Calculations with optB86b-vdW in VASP gave the volumes per atom shown here. The set covers 9 crystals of space group P-3m1. The mean atomic mass is not a calculated result. It follows from the formula.

```
crystal	volume per atom (Å³)	mean atomic mass (u)
Zr3C2N	12.7	52.0
WMoSe4	20.5	99.3
Cr6GeSn	13.1	62.9
Ti3C2N	9.9	30.3
Ga2Ge2Te5	27.1	102.5
MoSeS	19.2	69.0
La2SO2	19.6	68.4
Hf3C2N	12.1	95.6
ReWS4	17.8	83.0
```

Of all entries, Ga2Ge2Te5 shows the largest volume per atom, 27.1 Å³. At the other end is Ti3C2N, with 9.9 Å³. A larger volume per atom usually goes with a higher mean atomic mass in this table. La2SO2 goes against this. Its volume per atom is larger than that of Hf3C2N (19.6 Å³ against 12.1 Å³). Yet its mean atomic mass is lower (68.4 u against 95.6 u). Ti3C2N 9.9 Å³, Zr3C2N 12.7 Å³, Hf3C2N 12.1 Å³. Here one element moves down its group, but the volume per atom neither rises nor falls all the way. Group 1: the 3 crystals that contain carbon, mean volume per atom 11.6 Å³. Group 2: all others, mean volume per atom 19.6 Å³.